**Calculated maximum shift of a host atom, outward shift of the neighbours and defect formation energy of sulfur vacancies**

We calculated the maximum shift of a host atom, outward shift of the neighbours and defect formation energy for 11 sulfur vacancies with SevenNet-l3i5+D3(BJ) in SevenNet, and the results are listed below.

```
crystal    crystal structure                                               defect  max. shift of a host atom (Å)  mean outward shift of neighbours (Å)  defect formation energy (eV)
AlGaS3                  C2/m  S vacancy (next to 3 Al and 1 Ga), cell of 29 atoms                          0.980                                 −0.05                          2.86
SiSnSe2S2                 Pm  S vacancy (next to 1 Si and 2 Sn), cell of 23 atoms                          0.838                                  0.07                          1.03
TiSnSeS3                P3m1            S vacancy (site 2 of 6), cell of 35 atoms                          0.806                                 −0.04                          1.58
Sn3SeS5                 P3m1            S vacancy (site 1 of 5), cell of 35 atoms                          0.540                                 −0.02                          1.71
SnS2                  P6_3mc            S vacancy (site 1 of 2), cell of 23 atoms                          0.513                                 −0.02                          1.74
ZrSeS                   P3m1                          S vacancy, cell of 26 atoms                          0.295                                  0.29                          3.09
ZrSnS4                 P-3m1           S vacancy (next to 3 Zr), cell of 23 atoms                          0.146                                  0.13                          3.27
W3Se2S4                 P3m1            S vacancy (site 1 of 4), cell of 35 atoms                          0.116                                 −0.02                          3.30
W3MoSe5S3               P3m1            S vacancy (site 2 of 3), cell of 35 atoms                          0.088                                  0.07                          3.38
MoSeS                  P-6m2                          S vacancy, cell of 23 atoms                          0.086                                  0.09                          3.19
W3MoS8                  Pmm2            S vacancy (site 4 of 4), cell of 23 atoms                          0.046                                  0.04                          3.28
```

Crystals with a higher defect formation energy mostly have a smaller maximum shift of a host atom. The trend is not followed by the S vacancy in AlGaS3 and the S vacancy in TiSnSeS3. The defect formation energy of the S vacancy in AlGaS3 is higher (2.86 eV, against 1.58 eV for the S vacancy in TiSnSeS3), while the maximum shift of a host atom of the S vacancy in AlGaS3, at 0.980 Å, is larger than the 0.806 Å of the S vacancy in TiSnSeS3. Likewise, the S vacancy in W3Se2S4 has a higher defect formation energy than the S vacancy in MoSeS (3.30 eV and 3.19 eV), and still its maximum shift of a host atom (0.116 Å) is larger than that of the S vacancy in MoSeS (0.086 Å). We can split the table into two groups: 5 crystals that contain tin, with a mean defect formation energy of 1.87 eV, and the rest, with a mean of 3.18 eV. The highest defect formation energy belongs to the S vacancy in W3MoSe5S3 (3.38 eV), and the lowest to the S vacancy in SiSnSe2S2 (1.03 eV).

For these defect energies, the defects are neutral and the atoms are exchanged with the pure elements.